## Density, maximum zone-centre phonon frequency without LO shift, minimum optical phonon frequency and formation energy of crystals of space group C2/m that contain rhodium

The following table gives calculated values of density, maximum zone-centre phonon frequency without LO shift, minimum optical phonon frequency and formation energy for 10 crystals of space group C2/m that contain rhodium. All calculations used PET-OMat-S and were run in UPET 0.3.1.

```
crystal   density (g/cm³)  max. phonon at Γ, no LO shift (cm⁻¹)  min. optical phonon at Γ (cm⁻¹)  formation energy (eV/atom)
Al6Cu2Rh             4.37                                   389                           −91.00                      −0.270
Al2NiRh              6.64                                   359                           144.23                      −0.571
Al2CoRh              6.71                                   366                           139.32                      −0.486
Co7Rh                9.39                                   256                           103.32                       0.036
Al3Rh2Ir             9.76                                   340                           111.88                      −1.044
Al2PtRh              9.91                                   320                            99.04                      −0.771
Co2Rh               10.13                                   254                            74.07                       0.060
Co2RhRu             10.68                                   240                           126.22                       0.139
Rh2Ru5              12.16                                   209                           126.91                       0.066
Rh5Ru               12.18                                   234                           124.90                       0.007
```

In general, the higher the density, the lower the maximum zone-centre phonon frequency without LO shift, although the trend is not strict. An exception: Al2CoRh has a higher density than Al2NiRh (6.71 g/cm³ and 6.64 g/cm³), but the maximum zone-centre phonon frequency without LO shift of Al2CoRh, 366 cm⁻¹, is higher than that of Al2NiRh, 359 cm⁻¹. The mean maximum zone-centre phonon frequency without LO shift is 355 cm⁻¹ over the 5 crystals that contain aluminium and 239 cm⁻¹ over the rest.

The table of phonon frequencies should be read with one convention in mind: a negative value marks an imaginary frequency. Where such a value occurs, the structure is not stable in this form.